# Results for films with (11-20) faces that contain boron: density of states near the Fermi level and work function

Listed below are 14 films with (11-20) faces that contain boron with their density of states near the Fermi level and work function. All values were calculated with PBEsol in SIESTA.

| crystal | film | DOS within 0.2 eV of the Fermi level (states/eV per atom) | work function (eV) |
|---|---|---|---|
| Lu2ScB6(11-20) | 10 Å, Sc at the surface | 0.457 | 3.5 |
| Y5Hf2B14(11-20) | 12 Å, Hf at the surface | 0.447 | 4.0 |
| Lu2YB6(11-20) | 10 Å, Y at the surface | 0.446 | 2.6 |
| ScBC(11-20) | 7 Å, Sc at the surface | 0.435 | 3.4 |
| Lu2ZrB6(11-20) | 10 Å, Zr at the surface | 0.424 | 3.6 |
| LuB2(11-20) | 10 Å, Lu at the surface | 0.413 | 3.2 |
| Zr2Al3B10(11-20) | 8 Å, Zr at the surface | 0.366 | 3.7 |
| YB2(11-20) | 12 Å, Y at the surface | 0.361 | 2.7 |
| Y2Sc3B5C5(11-20) | 7 Å, Y at the surface | 0.361 | 2.2 |
| Y5Sc2B14(11-20) | 12 Å, Sc at the surface | 0.353 | 3.4 |
| Lu2Y5B14(11-20) | 12 Å, Lu at the surface | 0.350 | 3.1 |
| Sc3Hf2B5C5(11-20) | 7 Å, Hf at the surface | 0.256 | 3.9 |
| Sc2Al3B10(11-20) | 8 Å, Sc at the surface | 0.249 | 3.6 |
| AlB2(11-20) | 8 Å, Al at the surface | 0.192 | 4.9 |

No clear relation between the work function and the density of states near the Fermi level can be seen in this table. The density of states near the Fermi level ranges from 0.192 states/eV per atom for AlB2(11-20) to 0.457 states/eV per atom for Lu2ScB6(11-20).